This table holds volume per atom and shear modulus for 14 crystals that contain tin. The values come from r2SCAN+D3(BJ)-ATM calculations run in the unnamed code.

| crystal | volume per atom (Å³) | shear modulus (GPa) |
|---|---|---|
| Si3SnO8 (Immm) | 8.8 | 163.36 |
| SiGeSn2O8 (Imm2) | 10.3 | 109.82 |
| MgZnSnO4 (Imma) | 11.3 | 62.57 |
| MgZn3Sn2O8 (R-3m) | 11.4 | 57.99 |
| Mg2SnO4 (spinel) | 11.2 | 73.01 |
| SiSn (NiAs type) | 22.2 | 28.14 |
| SiSn (rock salt) | 21.8 | 28.45 |
| SnO (P4/nmm) | 17.4 | 28.38 |
| Mg3ZnSn2O8 (R-3m) | 11.2 | 67.58 |
| SnSiO4 (P-42_1m) | 9.8 | 142.65 |
| Zn2SnO4 (spinel) | 11.4 | 53.79 |
| SiSn (Pmm2) | 26.8 | 37.24 |
| SnO2 (rutile) | 12.0 | 98.60 |
| SnSiO4 (F-43m) | 22.1 | 24.08 |

Crystals with a higher shear modulus mostly have a smaller volume per atom. Compare SnO2 with MgZnSnO4. With 98.60 GPa, SnO2 has a higher shear modulus than MgZnSnO4 (62.57 GPa), and still its volume per atom of 12.0 Å³ is larger than that of MgZnSnO4, which is 11.3 Å³. The volume per atom ranges from 8.8 Å³ for Si3SnO8 up to 26.8 Å³ for SiSn (Pmm2). For the 11 crystals that contain oxygen, the mean volume per atom is 12.4 Å³. For all other crystals it is 23.6 Å³.

Whether all of these crystals can be made is not something these calculations tell us, and some are known only on paper.